## Ionisation energy, electron affinity and band gap for a set of films that contain aluminium

For 15 films that contain aluminium, the ionisation energy, electron affinity and band gap were calculated with LDA. The calculations were run in CP2K, and the results are collected in the table below. Structural relaxation preceded these calculations and was done with r2SCAN.

```
crystal           crystal structure    film  ionisation energy (eV)  electron affinity (eV)  band gap (eV)
Cs3AlF6(110)                  Fm-3m  13.0 Å                     6.5                    1.67            4.9
Al2GaB3N6(10-10)               P31m  12.8 Å                     5.2                    2.57            2.7
ScAlN2(110)                  P4/mmm  19.3 Å                     3.9                    3.01            0.9
AlN(110)                zinc blende  18.6 Å                     5.8                    3.06            2.7
AlGaInAs3(10-10)             P6_3mc   3.5 Å                     5.3                    3.73            1.5
AlInAs2(100)                 Pmn2_1   8.3 Å                     5.3                    4.02            1.3
Al2InBP4(11-20)                P3m1   3.8 Å                     5.3                    4.08            1.2
AlGa3PN3(010)                    Cm   8.3 Å                     5.3                    4.11            1.2
Al2Ga3InSb6(010)                 Cm  13.1 Å                     4.8                    4.15            0.6
Al3Ga2As5(11-20)                R3m   8.0 Å                     5.3                    4.17            1.1
Al2InP3(100)                   Imm2   7.9 Å                     5.8                    4.33            1.4
Ga3AlN4(010)                     Cm   4.7 Å                     5.8                    4.41            1.4
AlCuS2(110)                   I-42d   5.6 Å                     5.8                    4.66            1.1
AlInBSb3(010)                    Cm   6.2 Å                     5.0                    4.80            0.2
Al2In2BP5(010)                   Cm   5.8 Å                     5.5                    5.12            0.4
```

The electron affinity ranges from 1.67 eV for Cs3AlF6(110) to 5.12 eV for Al2In2BP5(010). A larger band gap usually goes together with a smaller electron affinity in this table. The tendency does not hold for Al2InP3(100) and ScAlN2(110). Of the two, Al2InP3(100) has the larger band gap, at 1.4 eV compared with 0.9 eV. Its electron affinity, however, is larger: 4.33 eV compared with 3.01 eV. Averaged over the 7 crystals that contain indium, the electron affinity is 4.32 eV. The remaining crystals average 3.46 eV.